**Crystals that contain bromine, birefringence and band gap**

This entry lists 9 crystals that contain bromine together with their birefringence and band gap, which I obtained from r2SCAN calculations in the unnamed plane-wave code.

```
crystal,"birefringence, extraordinary less ordinary index",band gap (eV)
Ag4BrCl3 (Pm-3m),0.00,1.2
LiBr (rock salt),0.00,5.9
Cs2BrCl (P4/mmm),0.00,5.4
Ba4I2BrClF4 (I4mm),-0.04,5.0
Ag4Br3Cl (Pm-3m),0.00,1.2
AcBr3 (P6_3/m),0.07,4.6
CsCdBr3 (P6_3/mmc),0.05,3.6
Rb2IBrO6 (R3m),-0.13,3.8
K4IBr2Cl (I4/mmm),-0.01,4.6
```

The birefringence ranges from -0.13 for Rb2IBrO6 to 0.07 for AcBr3. The band gap and the birefringence appear unrelated here.

I cannot tell from these calculations whether every one of these crystals can be made. Some are known only on paper.